Calculations with SevenNet-0+D3(BJ) in SevenNet 0.13.0 gave formation energy, mean nearest-neighbour distance, lattice parameter b and lattice parameter c for 8 crystals of space group Cmm2 that contain selenium, as tabulated below.

| crystal | formation energy (eV/atom) | mean nearest-neighbour distance (Å) | b (Å) | c (Å) |
|---|---|---|---|---|
| ZrHfTi2Se8 | −1.10 | 2.54 | 8.82 | 7.4316 |
| Zn2CdHgTe2Se2 | −0.40 | 2.58 | 8.66 | 6.2163 |
| MgZn2CdTe2Se2 | −0.62 | 2.56 | 8.59 | 6.1014 |
| Zn2BeCdTe2Se2 | −0.48 | 2.41 | 8.39 | 5.7389 |
| Sc2ZnSe2S2 | −1.31 | 2.42 | 8.24 | 5.5187 |
| ZnAl2Se2S2 | −0.96 | 2.32 | 7.53 | 5.4994 |
| ZnIn2Se2S2 | −0.65 | 2.43 | 8.09 | 5.4983 |
| ZnGa2Se2S2 | −0.73 | 2.35 | 7.60 | 5.4545 |

Lattice parameter b and lattice parameter c tend to rise together: where lattice parameter b is larger, lattice parameter c is usually larger. Compare ZnIn2Se2S2 and ZnAl2Se2S2: ZnIn2Se2S2 has the larger lattice parameter b (8.09 Å, 7.53 Å), yet its lattice parameter c of 5.4983 Å is smaller than that of ZnAl2Se2S2, 5.4994 Å. Going down the group gives a rising lattice parameter b at every step: ZnAl2Se2S2 7.53 Å, ZnGa2Se2S2 7.60 Å, ZnIn2Se2S2 8.09 Å. Lattice parameter b is largest for ZrHfTi2Se8 (8.82 Å) and smallest for ZnAl2Se2S2 (7.53 Å). These calculations do not show whether all of these crystals can be made. Some exist only on paper.